### Distance to the site's neighbours and change in volume per atom of point defects in crystals that contain selenium

For each of 8 point defects in crystals that contain selenium, the following table gives the distance to the site's neighbours and change in volume per atom as calculated with PBE in VASP 6.6.1.

```
crystal	crystal structure	defect	mean distance to neighbours (Å)	change in volume (%)
Cr2Se3	R-3	25% Sn	2.7892	10.368
BaCd2SeC	P3m1	I-doped, −1% biaxial strain in the (0001) plane, cell of 30 atoms	3.2484	2.487
Sr2SeS	P4/nmm	12.5% Sb	3.1905	1.511
InCuSe2	I-42d	12.5% Sn	2.7580	0.764
Sc2MnSe4	I4_1/amd	Cr-doped, cell of 28 atoms	2.5197	-0.266
Zn2Cd4Te3Se3	Cm	8.33% Al	2.5338	-0.273
Zn5Hg3Se8	Pm	6.25% As	2.5009	-0.346
Ag2Se	P2_12_12_1	P-doped, cell of 24 atoms	2.5748	-0.740
```

In most cases, a larger change in volume per atom goes together with a larger distance to the site's neighbours. One deviation concerns Cr-doped Sc2MnSe4 and P-doped Ag2Se, where the change in volume per atom is larger for Cr-doped Sc2MnSe4 (-0.266 %, compared with -0.740 % for P-doped Ag2Se) but the distance to the site's neighbours of Cr-doped Sc2MnSe4 (2.5197 Å) is smaller than that of P-doped Ag2Se (2.5748 Å).